**Calculated effective hole mass, volume per atom, formation energy and effective electron mass of crystals that contain oxygen**

The table lists the effective hole mass, volume per atom, formation energy and effective electron mass of 6 crystals that contain oxygen, all calculated with PBEsol in Quantum ESPRESSO.

| crystal | structure | hole mass (mₑ) | volume per atom (Å³) | formation energy (eV/atom) | electron mass (mₑ) |
|---|---|---|---|---|---|
| CaHf2PbO6 | P4/mmm | 0.518 | 13.60 | -2.9398 | 0.615 |
| RbKSn2O3 | R-3m | 0.182 | 21.93 | -1.4741 | 0.266 |
| LiCoO2 | R-3m | 3.802 | 7.90 | -1.5818 | 1.550 |
| ZrHf2TiO8 | Pm | 2.692 | 11.09 | -3.4469 | 1.283 |
| Zn2GeO4 | spinel | 1.193 | 10.35 | -1.5700 | 0.230 |
| Hf2TiSiO8 | I-4m2 | 5.185 | 11.41 | -3.2971 | 1.696 |

The table shows a tendency for the effective electron mass to decrease as the formation energy increases. Compare RbKSn2O3 with Zn2GeO4: the formation energy of RbKSn2O3, -1.4741 eV/atom, exceeds that of Zn2GeO4, -1.5700 eV/atom, yet the effective electron mass of RbKSn2O3, 0.266 mₑ, is larger than the 0.230 mₑ of Zn2GeO4. Averaged over the 3 crystals that contain hafnium, the formation energy comes to -3.2279 eV/atom, compared with -1.5420 eV/atom for the rest. The formation energy ranges from -3.4469 eV/atom for ZrHf2TiO8 to -1.4741 eV/atom for RbKSn2O3. The formation energy hardly separates LiCoO2 from Zn2GeO4, at -1.5818 eV/atom and -1.5700 eV/atom, while the effective electron mass does, at 1.550 mₑ and 0.230 mₑ.

These calculations leave open whether every crystal listed here can be made. Some exist only on paper.